## Computed values of work function and surface energy, films with (010) faces

Here you find 12 films with (010) faces, each with its work function and surface energy. These numbers come from PBEsol calculations run in CP2K 2026.2.

```
crystal	crystal structure	film	work function (eV)	surface energy (J/m²)
TiB(010)	Pnma	9.1 Å	3.888	3.483
W2Mo3(010)	Fmmm	6.7 Å	4.933	3.424
Nb2Cr2CN(010)	P2_1/m	6.1 Å	3.878	3.392
CoNiSi2(010)	Pmc2_1	5.8 Å	4.001	3.364
NbW2Mo2(010)	Fmmm	6.7 Å	4.846	3.285
TaNb3Ru4(010)	Cmmm	11.9 Å	4.541	3.192
ZrTiSi2(010)	Pmc2_1	5.1 Å	4.027	2.514
ZrPtSi2(010)	Pmc2_1	6.9 Å	3.045	2.513
Mo2Si3Ge(010)	Amm2	6.8 Å	4.304	2.283
YGe(010)	Cmcm	16.1 Å	2.569	1.076
IrWO4(010)	Cmmm	13.4 Å	4.917	1.039
Ag2PdSn(010)	P2_1/m	7.0 Å	4.706	0.907
```

Looking at the surface energy column, the values range from 0.907 J/m² for Ag2PdSn(010) up to 3.483 J/m² for TiB(010). The work function does not follow the surface energy in any clear way in this set.